For 14 point defects in crystals that contain germanium, outward shift of the neighbours, defect formation energy and maximum shift of a host atom were calculated with VASP at the PBEsol level, and the results are collected below.

```
crystal     crystal structure                                                                        defect  mean outward shift of neighbours (Å)  defect formation energy (eV)  max. shift of a host atom (Å)
Si4Ge3Sn                   Cm                                           Ge-on-Sn antisite, cell of 32 atoms                                -0.117                          -0.4                          0.143
Si3GeO8                  Pmmm                                    Si vacancy (site 3 of 3), cell of 35 atoms                                 0.138                          14.3                          0.164
Li2CdGe2Sn                R3m                                                  Cd vacancy, cell of 23 atoms                                -0.049                           1.6                          0.286
GeSb2Se4                 R-3m                   Ge-on-Se antisite (next to 3 Ge and 3 Se), cell of 28 atoms                                -0.112                           0.1                          0.280
Si2GeN4                    Pm                                    Ge vacancy (site 2 of 2), cell of 27 atoms                                -0.002                           9.3                          0.162
SiGe5N8                    Pm                                    Ge vacancy (site 2 of 5), cell of 27 atoms                                 0.010                           9.4                          0.216
Zr3Ge3N8                 R-3m                                    Zr vacancy (6-fold site), cell of 27 atoms                                 0.069                          10.9                          0.082
Si2GeSn                  Pmm2                                           Si-on-Ge antisite, cell of 32 atoms                                -0.036                           0.1                          0.036
Si2GeSnO8                  C2                                           Ge-on-Si antisite, cell of 24 atoms                                 0.118                           3.5                          0.145
SiGe2SnO8                  P2                                    Ge vacancy (site 2 of 2), cell of 23 atoms                                 0.075                          11.1                          0.194
ZnCu2GeTe4              I-42m  Te-on-Cu antisite, −0.5% biaxial strain in the (001) plane, cell of 32 atoms                                 0.284                           2.0                          1.585
Si3Ge2C                 I-4m2                             C-on-Si antisite (next to 4 Ge), cell of 30 atoms                                -0.285                           1.2                          0.285
Si3Ge3Sn2                  Cm             Ge-on-Sn antisite (next to 2 Ge, 1 Si and 1 Sn), cell of 32 atoms                                -0.132                          -0.1                          0.135
SiGe2Sn                   R3m                             Ge-on-Si antisite (site 2 of 2), cell of 32 atoms                                 0.038                          -0.1                          0.038
```

Looking across the table, defect formation energy and outward shift of the neighbours tend to rise together, although the trend is not strict. Against this trend, the Cd vacancy in Li2CdGe2Sn has a higher defect formation energy than the Ge-on-Si antisite in SiGe2Sn (1.6 eV and -0.1 eV), but its outward shift of the neighbours of -0.049 Å is smaller than the 0.038 Å of the Ge-on-Si antisite in SiGe2Sn.

The defects are neutral, and their energies are for atoms exchanged with the pure elements.